Table of volume per atom and formation energy for crystals that contain zinc

We calculated the volume per atom and formation energy of 15 crystals that contain zinc with PBEsol, using VASP, and collected the results in the table below. We list the mean atomic mass for reference. It is taken from the formula rather than computed.

| crystal | structure | mean atomic mass (u) | volume per atom (Å³) | formation energy (eV/atom) |
|---|---|---|---|---|
| Sc2ZnO4 | spinel | 31.33 | 11.8 | −3.0015 |
| MgZnF4 | Cmmm | 27.61 | 11.3 | −2.9326 |
| Mg8ZnCdO10 | C2/m | 26.61 | 9.8 | −2.4762 |
| Mg3ZnO4 | Pmm2 | 25.29 | 11.1 | −2.4287 |
| Mg3ZnSi2Sn2O12 | R3 | 31.19 | 10.1 | −2.3570 |
| ZnGa2GeO6 | P-6m2 | 37.34 | 10.8 | −1.5793 |
| Zn3Cd2O5 | Imm2 | 50.10 | 13.4 | −1.2761 |
| MgZn3S4 | Pmn2_1 | 43.59 | 20.0 | −0.9567 |
| Mg2ZnCuS4 | P4mm | 38.22 | 16.1 | −0.8651 |
| Zn3CdTeSeS2 | Cm | 72.41 | 23.4 | −0.5794 |
| Ca2Zn5Ni5 | P-3m1 | 58.38 | 14.7 | −0.2329 |
| Zn3P2 | P4_2/nmc | 51.62 | 17.9 | −0.1593 |
| ZnSnSbAs | I2_12_12_1 | 95.19 | 28.0 | −0.0600 |
| Zn4HgAs3 | P4/mmm | 85.86 | 20.2 | 0.0212 |
| Zn3Al6In | P1 | 47.29 | 16.7 | 0.0748 |

For the formation energy, the range runs from −3.0015 eV/atom for Sc2ZnO4 up to 0.0748 eV/atom for Zn3Al6In. Crystals with a higher formation energy tend to have a higher mean atomic mass as well, though not in every case. The trend does not hold for Zn3Al6In and Zn3CdTeSeS2. The formation energy is 0.0748 eV/atom for Zn3Al6In and −0.5794 eV/atom for Zn3CdTeSeS2, while the mean atomic mass is 47.29 u for Zn3Al6In, which is lower than the 72.41 u of Zn3CdTeSeS2. On average, the formation energy is −2.1865 eV/atom for the 6 crystals that contain oxygen and −0.6322 eV/atom for all others.